Crystals of space group Cmm2 that contain germanium compared by formation energy, lattice parameter c and lattice parameter b

Here we have 7 crystals of space group Cmm2 that contain germanium, and for each one the formation energy, lattice parameter c and lattice parameter b were calculated with PBEsol, using Quantum ESPRESSO 7.5.

| crystal | formation energy (eV/atom) | c (Å) | b (Å) |
|---|---|---|---|
| Hf2SiGeO8 | -2.82 | 6.05 | 6.4727 |
| Zr2SiGeO8 | -2.76 | 6.09 | 6.4834 |
| ZrSi2GeO8 | -2.58 | 5.82 | 6.3512 |
| ZrCo5PtGe6 | -0.38 | 7.76 | 8.8492 |
| ZrCo5IrGe6 | -0.38 | 7.72 | 8.8859 |
| ZrCo5RuGe6 | -0.37 | 7.72 | 8.9035 |
| Si5GeSn2 | 0.11 | 5.77 | 8.0977 |

The formation energy and the lattice parameter b go the same way on the whole, in that the higher the one, the larger the other, as a rule rather than without fail. The tendency does not hold for every pair. Si5GeSn2 has the higher formation energy (0.11 eV/atom against -0.38 eV/atom for ZrCo5IrGe6), yet its lattice parameter b of 8.0977 Å is smaller than that of ZrCo5IrGe6, at 8.8859 Å.

Of all the crystals here, the formation energy is highest for Si5GeSn2 (0.11 eV/atom) and lowest for Hf2SiGeO8 (-2.82 eV/atom). Averaged over the 3 crystals that contain oxygen, the formation energy is -2.72 eV/atom. For the remaining ones it is -0.26 eV/atom.